### Table of volume per atom and band gap for crystals of space group P4/mmm that contain chlorine

Below are 7 crystals of space group P4/mmm that contain chlorine. The volume per atom and band gap in the table come from PBE+D3 calculations run in CP2K. The mean atomic mass is given by the composition, so it does not come out of the calculations.

\begin{tabular}{lrrr}
\hline
crystal & volume per atom (Å³) & mean atomic mass (u) & band gap (eV) \\
\hline
MgCuPCl & 17.6 & 38.57 & 0.0 \\
LiAgBrCl & 21.3 & 57.54 & 1.0 \\
Cs2LiSbCl6 & 31.2 & 60.72 & 0.4 \\
Cs2GeSnCl6 & 32.7 & 66.99 & 0.7 \\
CsPbBrCl2 & 38.9 & 98.18 & 1.7 \\
Cs2BaPbCl6 & 40.4 & 82.30 & 2.7 \\
CsRbBrCl & 45.2 & 83.43 & 4.3 \\
\hline
\end{tabular}

MgCuPCl sits at the low end with a band gap of 0.0 eV, and CsRbBrCl at the high end with 4.3 eV. There is a tendency for the band gap to be larger where the volume per atom is larger.

Cs2LiSbCl6 and LiAgBrCl go against this: the volume per atom of Cs2LiSbCl6 is larger (31.2 Å³ against 21.3 Å³), yet its band gap is smaller (0.4 eV against 1.0 eV). Of these crystals, 3 contain bromine. Their mean band gap is 2.3 eV, while the others have a mean of 1.0 eV.